We consider 17 films with (11-20) faces. Their band gap, mean nearest-neighbour distance, surface energy and electron affinity were calculated with Quantum ESPRESSO at the PBE level and are listed below.

| crystal | crystal structure | film | band gap (eV) | mean nearest-neighbour distance (Å) | surface energy (J/m²) | electron affinity (eV) |
|---|---|---|---|---|---|---|
| VTlC2(11-20) | R3m | 7.0 Å | 0.242 | 1.8758 | −0.58 | 3.510 |
| ScAlN2(11-20) | P3m1 | 6.7 Å | 2.197 | 1.8981 | 1.41 | 2.176 |
| LiTaO3(11-20) | R3c | 10.4 Å | 3.493 | 1.9057 | 1.13 | 3.155 |
| CdGeN2(11-20) | R3m | 6.7 Å | 0.389 | 1.9140 | 0.56 | 4.917 |
| ZnCdO2(11-20) | R3m | 5.1 Å | 1.087 | 1.9685 | 0.67 | 4.593 |
| Mg3ZnO4(11-20) | R-3m | 6.0 Å | 1.439 | 2.0083 | 1.85 | 3.394 |
| YScO3(11-20) | P3m1 | 7.1 Å | 2.867 | 2.0705 | 1.19 | 1.645 |
| NaYO2(11-20) | R-3m | 6.8 Å | 2.590 | 2.1956 | 1.31 | 1.637 |
| La2SO2(11-20) | P-3m1 | 4.1 Å | 2.810 | 2.3507 | 0.76 | 1.800 |
| AlInCu2Se4(11-20) | P-3m1 | 3.9 Å | 1.893 | 2.3780 | 0.02 | 3.811 |
| ZnCd2SeS2(11-20) | P3m1 | 4.1 Å | 2.143 | 2.4038 | 0.26 | 3.811 |
| Ga5As3P2(11-20) | R3m | 6.0 Å | 0.425 | 2.4202 | 0.65 | 4.745 |
| GaInAsP(11-20) | R3m | 10.3 Å | 0.936 | 2.4871 | 0.49 | 4.084 |
| CdPbSeS(11-20) | P3m1 | 6.1 Å | 1.179 | 2.6264 | 0.28 | 3.724 |
| CaAl2SiPb(11-20) | P3m1 | 4.3 Å | 0.744 | 2.6594 | 0.55 | 3.508 |
| Pb5TeS4(11-20) | R-3m | 4.3 Å | 1.672 | 2.7614 | 0.16 | 3.129 |
| CsK3Cl4(11-20) | R-3m | 4.6 Å | 4.520 | 3.0354 | 0.19 | 1.424 |

On the whole, the crystals with the larger band gap are those with the smaller electron affinity. ZnCdO2(11-20) and VTlC2(11-20) form an exception: with band gap values of 1.087 eV and 0.242 eV, the electron affinity of ZnCdO2(11-20) (4.593 eV) is larger than that of VTlC2(11-20) (3.510 eV).